The bulk modulus, Young's modulus and band gap shown here were calculated for 16 crystals that contain nitrogen with CP2K at the LDA level.

| crystal | bulk modulus (GPa) | Young's modulus (GPa) | band gap (eV) |
|---|---|---|---|
| Zr4CN3 (Pm-3m) | 279.81 | 444.31 | 0.0 |
| ZrMoN2 (P-6m2) | 325.82 | 374.66 | 0.0 |
| B4As3N (P-43m) | 174.28 | 364.86 | 0.4 |
| ZnSiN2 (R-3m) | 263.66 | 336.08 | 2.3 |
| GaN (wurtzite) | 198.76 | 281.72 | 2.0 |
| Al3PN2 (Imm2) | 146.70 | 214.19 | 0.0 |
| GaInN2 (P3m1) | 163.30 | 194.04 | 0.4 |
| B4PN3 (P-6m2) | 110.11 | 164.79 | 0.3 |
| InN (zinc blende) | 144.27 | 147.21 | 0.0 |
| InBSbN (P3m1) | 102.85 | 131.54 | 0.0 |
| Ca6BiSbN2 (Fm-3m) | 62.42 | 127.37 | 0.2 |
| ScN (zinc blende) | 159.03 | 125.41 | 2.3 |
| Sn3N4 (P6_3/m) | 130.02 | 118.06 | 0.6 |
| YGaN2 (P3m1) | 138.03 | 107.26 | 1.0 |
| GaNO4 (I-4) | 60.62 | 64.78 | 4.2 |
| Hg3NF3 (Pm-3m) | 113.53 | 54.60 | 0.0 |

ZrMoN2 and GaNO4 mark the two ends of the range in bulk modulus, with 325.82 GPa and 60.62 GPa. Young's modulus and bulk modulus mostly change together, with higher Young's moduli going along with higher bulk moduli. B4PN3 and ScN go against this. B4PN3 has the higher Young's modulus (164.79 GPa against 125.41 GPa), yet its bulk modulus, 110.11 GPa, is lower than that of ScN, 159.03 GPa. The tendency likewise fails for InBSbN and YGaN2. With 131.54 GPa against 107.26 GPa, InBSbN has the higher Young's modulus, while its bulk modulus (102.85 GPa) is lower than that of YGaN2 (138.03 GPa).